Table of density and mean nearest-neighbour distance for crystals that contain germanium

For 15 crystals that contain germanium, we calculated the density and mean nearest-neighbour distance with PET-OMat-S, using UPET, and collect the results in the following table. The column with the mean atomic mass contains no calculated values. These follow from the formula of each crystal.

| crystal | structure | density (g/cm³) | mean atomic mass (u) | mean nearest-neighbour distance (Å) |
|---|---|---|---|---|
| Si6GeSn | R3m | 3.3 | 44.98 | 2.420 |
| WMoSi2Ge2 | Cmm2 | 9.2 | 80.20 | 2.647 |
| Ti3WSi3Ge | Pm | 6.6 | 60.54 | 2.624 |
| TiNbSiGe | Pmmn | 6.3 | 60.37 | 2.588 |
| NbGe2B | P3m1 | 5.9 | 62.24 | 2.304 |
| Si2Ge | I4_1/amd | 3.3 | 42.93 | 2.390 |
| Mo2SiGe | P2_1 | 8.1 | 73.15 | 2.482 |
| Si4GeSn | P3m1 | 3.6 | 50.61 | 2.406 |
| MgGeAs2 | I-42d | 4.0 | 61.69 | 2.516 |
| Si5Ge2C | Pmm2 | 3.4 | 37.21 | 2.172 |
| MoGe2 | I4/mmm | 8.7 | 80.40 | 2.693 |
| MoGe | P6/mmm | 7.6 | 84.29 | 2.675 |
| Pt8SiGe3 | I4/mmm | 14.9 | 150.55 | 2.511 |
| Ti2Si3Ge | C222 | 4.8 | 42.10 | 2.549 |
| IrMoSiGe | Pmm2 | 11.3 | 97.22 | 2.612 |

If the table is split into the 5 crystals that contain molybdenum and the others, the mean density is 9.0 g/cm³ for the first group and 5.6 g/cm³ for the second. Looking down the table, one sees that the density mostly follows the mean atomic mass: crystals with a higher mean atomic mass usually have a higher density.

The trend does not hold for Si6GeSn and Ti2Si3Ge. Although Si6GeSn has the higher mean atomic mass of the two (44.98 u against 42.10 u), its density is lower than that of Ti2Si3Ge (3.3 g/cm³ against 4.8 g/cm³). Its heavier atoms would make Si6GeSn denser, but its volume per atom of 22.42 Å³, against 14.65 Å³ for Ti2Si3Ge, more than offsets this. Density is mean atomic mass divided by volume per atom, which explains the result completely.